For 15 crystals of space group P3m1 that contain oxygen, we calculated the band gap and lattice parameter a with LDA in Quantum ESPRESSO, and the results are collected below. Unlike the other columns, the mean atomic mass comes straight from the formula rather than from the calculations.

```
crystal   band gap (eV)  a (Å)  mean atomic mass (u)
GaAgO2              0.0  3.092                  52.4
Zn2CuO3             0.0  3.159                  40.4
MgZn2O3             1.3  3.189                  33.8
CdNiO2              0.0  3.259                  50.8
ZnCdO2              0.0  3.324                  52.4
ScInO3              2.4  3.335                  41.6
HfTiVO6             0.0  3.418                  41.5
HfTiGeO6            1.5  3.435                  43.9
HfTiNbO6            0.0  3.483                  46.1
ZrHfTiO6            1.9  3.503                  46.0
CaZrO3              3.6  3.521                  35.9
LaScO3              3.6  3.654                  46.4
La5AlO9             2.5  3.812                  57.7
La5ScO9             3.2  3.825                  58.9
La5YO9              3.7  3.847                  61.8
```

The lattice parameter a ranges from 3.092 Å for GaAgO2 up to 3.847 Å for La5YO9. Broadly speaking, crystals whose band gap is larger mostly have a larger lattice parameter a too. This does not hold for MgZn2O3 and HfTiVO6. The band gap of MgZn2O3 is larger (1.3 eV against 0.0 eV), but its lattice parameter a of 3.189 Å is smaller than the 3.418 Å of HfTiVO6. Averaged over the 4 entries that contain lanthanum, the lattice parameter a comes to 3.784 Å, against 3.338 Å for the remaining crystals.